## Calculated Debye temperature, shear modulus and density of crystals of space group C2/c

I calculated the Debye temperature, shear modulus and density of 12 crystals of space group C2/c with PBE, running the unnamed code, and set out the values in the table below.

| crystal | elastic Debye temperature (K) | shear modulus (GPa) | density (g/cm³) |
|---|---|---|---|
| LuTaO4 | 389.62 | 69 | 9.5 |
| YTaO4 | 432.70 | 67 | 7.4 |
| ScTaO4 | 422.64 | 57 | 7.1 |
| LaTaO4 | 356.02 | 50 | 7.5 |
| ScNbO4 | 464.87 | 48 | 5.0 |
| Ba2MnO3 | 292.01 | 31 | 5.7 |
| BaCuAgO2 | 220.94 | 19 | 6.3 |
| NaLiAg2O2 | 246.80 | 17 | 5.2 |
| BaS2 | 206.89 | 14 | 3.7 |
| BaNaCuO2 | 205.86 | 12 | 4.7 |
| SrCa2 | 172.69 | 7 | 2.0 |
| Sr2Ca | 144.95 | 6 | 2.4 |

No crystal in the table exceeds LuTaO4 in density (9.5 g/cm³), and none falls below SrCa2 (2.0 g/cm³). There is a tendency, though not a strict one, for the density to increase with the shear modulus. A counterexample: ScNbO4 (shear modulus 48 GPa, density 5.0 g/cm³) and BaCuAgO2 (shear modulus 19 GPa, density 6.3 g/cm³). The shear modulus of ScNbO4 is higher, yet its density is lower. Going down the group in the series ScTaO4 7.1 g/cm³, YTaO4 7.4 g/cm³, LaTaO4 7.5 g/cm³, I find that the density increases at every step.